Listed below are 10 crystals of four elements with their mean nearest-neighbour distance, elastic constant C33, Young's modulus and elastic constant C11, calculated in UPET 0.3.1 at the PET-MAD-S 1.6 level.

| crystal | structure | mean nearest-neighbour distance (Å) | C33 (GPa) | Young's modulus (GPa) | C11 (GPa) |
|---|---|---|---|---|---|
| CaPb2SbP | P3m1 | 2.9154 | 35.85 | 25.38 | 62.16 |
| CsHfTlF6 | P3m1 | 2.2055 | 38.60 | 25.63 | 38.50 |
| Rb4TiPtF12 | P-3m1 | 2.1426 | 41.04 | 41.39 | 59.53 |
| NaLaTeSe | R3m | 3.1031 | 43.74 | 49.77 | 69.84 |
| Li2CdSiSe4 | I-4 | 2.4009 | 49.54 | 41.26 | 49.17 |
| Al3In3Sb4As2 | P3m1 | 2.6176 | 96.04 | 63.36 | 87.63 |
| Ga2InAsP2 | I-4m2 | 2.4273 | 103.66 | 97.75 | 126.02 |
| Sc2AlGaAs4 | P4/mmm | 2.6882 | 150.45 | 105.19 | 152.56 |
| ScAl2GaN4 | P4mm | 2.0010 | 380.41 | 413.17 | 505.84 |
| Zr2Hf2C3N | R3m | 2.2985 | 406.27 | 386.40 | 428.00 |

Of all entries, Zr2Hf2C3N has the highest elastic constant C33 (406.27 GPa) and CaPb2SbP the lowest elastic constant C33 (35.85 GPa). Crystals with a higher Young's modulus tend to have a higher elastic constant C33. Compared with Li2CdSiSe4, Rb4TiPtF12 has a higher Young's modulus (41.39 GPa against 41.26 GPa) but an elastic constant C33 that is lower (41.04 GPa against 49.54 GPa). This pair runs against the tendency.